**Overview of mean nearest-neighbour distance and net spin moment per atom in films that contain germanium**

Below are the mean nearest-neighbour distance and net spin moment per atom of 11 films that contain germanium. All values were calculated with PBE using VASP.

```json
[
  {"crystal": "Fe2SiGe(100)", "crystal structure": "P2_1", "film": "13.7 Å", "mean nearest-neighbour distance (Å)": 2.346, "net moment per atom (μB)": 0.58},
  {"crystal": "CoNi2Ge3(010)", "crystal structure": "–", "film": "10 Å, Co at the surface", "mean nearest-neighbour distance (Å)": 2.378, "net moment per atom (μB)": 0.11},
  {"crystal": "TaNi2Pd2Si2Ge(010)", "crystal structure": "–", "film": "12 Å, Ta at the surface", "mean nearest-neighbour distance (Å)": 2.397, "net moment per atom (μB)": 0.13},
  {"crystal": "FeGe(10-10)", "crystal structure": "P6/mmm", "film": "10.0 Å", "mean nearest-neighbour distance (Å)": 2.430, "net moment per atom (μB)": 0.83},
  {"crystal": "CrMoSiGe(001)", "crystal structure": "P2_1", "film": "9.7 Å", "mean nearest-neighbour distance (Å)": 2.446, "net moment per atom (μB)": 0.30},
  {"crystal": "MnGe(001)", "crystal structure": "P2_13", "film": "4.8 Å", "mean nearest-neighbour distance (Å)": 2.467, "net moment per atom (μB)": 1.41},
  {"crystal": "DyFe2Ge2(100)", "crystal structure": "I4/mmm", "film": "4.0 Å", "mean nearest-neighbour distance (Å)": 2.488, "net moment per atom (μB)": 1.67},
  {"crystal": "Mn3Ge(0001)", "crystal structure": "P6_3/mmc", "film": "6.3 Å", "mean nearest-neighbour distance (Å)": 2.509, "net moment per atom (μB)": 1.45},
  {"crystal": "LaMn2Ge2(101)", "crystal structure": "I4/mmm", "film": "11.4 Å", "mean nearest-neighbour distance (Å)": 2.562, "net moment per atom (μB)": 1.00},
  {"crystal": "Cr3GeSb2(10-10)", "crystal structure": "–", "film": "10 Å, Ge at the surface", "mean nearest-neighbour distance (Å)": 2.623, "net moment per atom (μB)": 1.37},
  {"crystal": "EuGe2(11-20)", "crystal structure": "P6/mmm", "film": "6.6 Å", "mean nearest-neighbour distance (Å)": 2.778, "net moment per atom (μB)": 2.33}
]
```

Net spin moment per atom ranges from 0.11 μB for CoNi2Ge3(010) to 2.33 μB for EuGe2(11-20). In most cases, the crystals whose net spin moment per atom is larger also have a larger mean nearest-neighbour distance. Compared with Cr3GeSb2(10-10), DyFe2Ge2(100) has the larger net spin moment per atom (1.67 μB against 1.37 μB), yet its mean nearest-neighbour distance, at 2.488 Å against 2.623 Å, is smaller. Of the crystals in the table, 3 contain silicon. Their mean net spin moment per atom is 0.34 μB, while the remaining ones average 1.27 μB.